**Films that contain indium: density of states near the Fermi level, surface energy and band gap**

Data: density of states near the Fermi level, surface energy and band gap of 9 films that contain indium, each value calculated in the unnamed code with r2SCAN.

| crystal | crystal structure | film | DOS within 0.2 eV of the Fermi level (states/eV per atom) | surface energy (J/m²) | band gap (eV) |
|---|---|---|---|---|---|
| InAuSn(001) | C2/m | 17.4 Å | 0.390 | 0.382 | 0.00 |
| InAs(110) | rock salt | 4.0 Å | 0.309 | 0.459 | 0.00 |
| MgIn3(100) | I4/mmm | 4.6 Å | 0.610 | 0.575 | 0.00 |
| InBSbN(11-20) | R3m | 5.4 Å | 0.289 | 0.603 | 0.00 |
| Mg3ZnIn2(010) | P-62m | 5.0 Å | 0.361 | 0.615 | 0.00 |
| In2Ni3Bi2(010) | C2/m | 10.4 Å | 0.510 | 0.923 | 0.00 |
| ScInCu(11-20) | P6_3/mmc | 4.5 Å | 0.985 | 1.318 | 0.00 |
| Zr3AlIn2(110) | P4/mmm | 8.7 Å | 0.939 | 1.417 | 0.00 |
| InPt3(311) | Cu3Au type | 4.8 Å | 0.956 | 1.692 | 0.00 |

The highest surface energy belongs to InPt3(311) (1.692 J/m²), the lowest surface energy to InAuSn(001) (0.382 J/m²). Crystals with a higher surface energy mostly have a higher density of states near the Fermi level as well. Compare InBSbN(11-20) with InAuSn(001): the surface energy is 0.603 J/m² and 0.382 J/m², so InBSbN(11-20) has the higher surface energy. The density of states near the Fermi level of InBSbN(11-20) (0.289 states/eV per atom) is nevertheless lower than that of InAuSn(001) (0.390 states/eV per atom).